### Maximum zone-centre phonon frequency without LO shift and formation energy of crystals of four elements, calculated values

The following table reports calculated maximum zone-centre phonon frequency without LO shift and formation energy for 10 crystals of four elements. The calculations were made with SevenNet-0+D3(BJ), and SevenNet was used throughout.

\begin{tabular}{lrrr}
\hline
crystal & structure & max. phonon at Γ, no LO shift (cm⁻¹) & formation energy (eV/atom) \\
\hline
AuBiAsCl & R3m & 258.2 & -0.02 \\
SbAsTeSe2 & R3m & 192.2 & -0.14 \\
ZnBeCdTe3 & P3m1 & 431.1 & -0.31 \\
Li6LaYP4 & P2/m & 436.4 & -1.07 \\
CaSn2PbO6 & P4/mmm & 798.5 & -1.87 \\
SrTaSbO6 & F-43m & 911.0 & -2.45 \\
HfSi2SnO8 & I-4m2 & 985.2 & -2.75 \\
HfTi2SiO8 & Immm & 838.4 & -3.08 \\
BaLaScO4 & I4mm & 534.2 & -3.36 \\
LaYAl2O6 & I-42m & 757.9 & -3.43 \\
\hline
\end{tabular}

Taken as a whole, the table shows a lower maximum zone-centre phonon frequency without LO shift for crystals whose formation energy is higher. The tendency does not hold for SrTaSbO6 and BaLaScO4. With a formation energy of -2.45 eV/atom, SrTaSbO6 lies above BaLaScO4 at -3.36 eV/atom, yet the maximum zone-centre phonon frequency without LO shift of SrTaSbO6 is higher, with 911.0 cm⁻¹ against 534.2 cm⁻¹. These calculations leave open whether every crystal listed can be synthesised. Several of them exist only on paper.